This table reports calculated net spin moment per atom and formation energy for 8 crystals that contain copper. The calculations used PBE+U in VASP 6.6.1. The mean atomic mass is not a result of the calculations but follows directly from the chemical formula.

```
crystal      structure  net moment per atom (μB)  formation energy (eV/atom)  mean atomic mass (u)
Gd8Hf2CuSb5       I422                       3.9                      −0.702                142.96
CaMn4Cu3O12       Im-3                       0.7                      −1.726                 32.12
NiCuF3            R-3c                       0.0                      −1.801                 35.85
LuMn4Cu3O12       Im-3                       0.8                      −1.834                 38.87
LiV2CuO4          Imma                       0.1                      −1.988                 29.55
LiCoCu2F7         C2/c                       0.5                      −2.161                 29.63
Rb2FeCuF6       I4/mmm                       0.0                      −2.568                 40.43
CsVCuF6           C2/c                       0.0                      −2.784                 40.15
```

Crystals with a larger net spin moment per atom tend to have a higher formation energy. The tendency does not hold for LiCoCu2F7 relative to NiCuF3: with 0.5 μB against 0.0 μB, LiCoCu2F7 has the larger net spin moment per atom, but its formation energy of −2.161 eV/atom is lower than that of NiCuF3, −1.801 eV/atom. The mean net spin moment per atom is 0.1 μB among the 4 crystals that contain fluorine and 1.4 μB among the remainder.